**Density, band gap, elastic constant C44 and elastic constant C33 calculated for crystals that contain scandium**

The following table summarizes the density, band gap, elastic constant C44 and elastic constant C33 of 8 crystals that contain scandium, as calculated with SIESTA 5.4.2 at the AM05 level.

```
crystal             density (g/cm³)  band gap (eV)  C44 (GPa)  C33 (GPa)
ScAlN2 (P4/mmm)               4.163            0.6     205.23     401.73
ScAlN2 (R-3m)                 4.241            0.7     151.78     503.72
Ba2ScTaO6 (P4/mmm)            7.149            1.0      94.91     273.86
Sc2SeO2 (I4/mmm)              4.592            1.2       5.67     179.17
ScGaN2 (R-3m)                 5.712            1.4      89.93     420.64
KMgScN2 (P-4m2)               2.374            1.6       4.05      72.75
Rb2ScInSe4 (I-42m)            4.367            2.0       8.76      68.89
Sc2GaInO6 (R-3)               5.002            3.2      51.78     195.43
```

- Of all entries, ScAlN2 (P4/mmm) shows the highest elastic constant C44 (205.23 GPa) and KMgScN2 the lowest (4.05 GPa).
- In most cases, the elastic constant C44 is higher where the elastic constant C33 is higher.
- A deviation is observed for ScAlN2 (R-3m) compared with ScAlN2 (P4/mmm). Its elastic constant C33 is higher (503.72 GPa against 401.73 GPa), but its elastic constant C44 (151.78 GPa) is lower than that of ScAlN2 (P4/mmm) (205.23 GPa).
- When the crystals are grouped, the 4 that contain nitrogen show a mean elastic constant C44 of 112.75 GPa, while the remainder show 40.28 GPa.